**Crystals that contain niobium, calculated minimum optical phonon frequency, density and bulk modulus**

Below are minimum optical phonon frequency, density and bulk modulus of 12 crystals that contain niobium. All values were calculated in MACE with MACE-MPA-0.

```
crystal,min. optical phonon at Γ (cm⁻¹),density (g/cm³),bulk modulus (GPa)
Ta3NbC4 (Cmmm),84,12.6,373
TaNbSi (Ima2),89,10.3,244
NbMo2CN2 (Pm),68,8.1,243
Ti4NbRu5 (P4/m),118,8.8,223
NbNi6Mo (P-6m2),100,9.2,217
NbVSiC (R3m),134,5.8,176
K3Ta2NbO9 (P4/mmm),-174,6.0,170
BaNb2PbO6 (P4mm),35,7.3,156
Nb4VSi (P4/mcc),21,7.4,152
K2NbSbO6 (Fm-3m),138,4.9,149
Ta2Nb5P7 (C2/m),-108,7.8,140
NbSbO5 (Cc),106,5.6,113
```

At 12.6 g/cm³, the density of Ta3NbC4 is the highest density in the table. At 4.9 g/cm³, that of K2NbSbO6 is the lowest density. On the whole, the bulk modulus is higher where the density is higher. Compared with NbVSiC, Ta2Nb5P7 has the higher density (7.8 g/cm³ against 5.8 g/cm³), yet its bulk modulus of 140 GPa is lower than the 176 GPa of NbVSiC. Averaged over the 4 crystals that contain oxygen, the density is 6.0 g/cm³. Over the others it is 8.8 g/cm³. Imaginary frequencies are listed as negative numbers. Where one appears, the structure is not stable in this form.